Here we compare 8 crystals of three elements. For each, the table gives the formation energy and elastic constant C44. These were calculated with SevenNet-0, using SevenNet 0.13.0.

```
crystal   structure  formation energy (eV/atom)  C44 (GPa)
AlGaO3          R3m                       -2.42        100
HfVN2        P4/mmm                       -1.31         37
TiAl2Cu      P4/mmm                       -0.37         50
Ga2Pt8Te     P4/mmm                       -0.34         17
TaRhRu2      P4/mmm                       -0.33         34
RbSrAu10     P6/mmm                       -0.32         15
AlCo3C        Pm-3m                       -0.27         72
AlNi6Ru      P4/mmm                       -0.20        103
```

For these crystals, the formation energy and the elastic constant C44 appear unrelated. Among the crystals that contain aluminium, 4 in all, the mean elastic constant C44 is 81 GPa. Among the remaining ones it is 26 GPa. The range of the elastic constant C44 runs from 15 GPa for RbSrAu10 to 103 GPa for AlNi6Ru.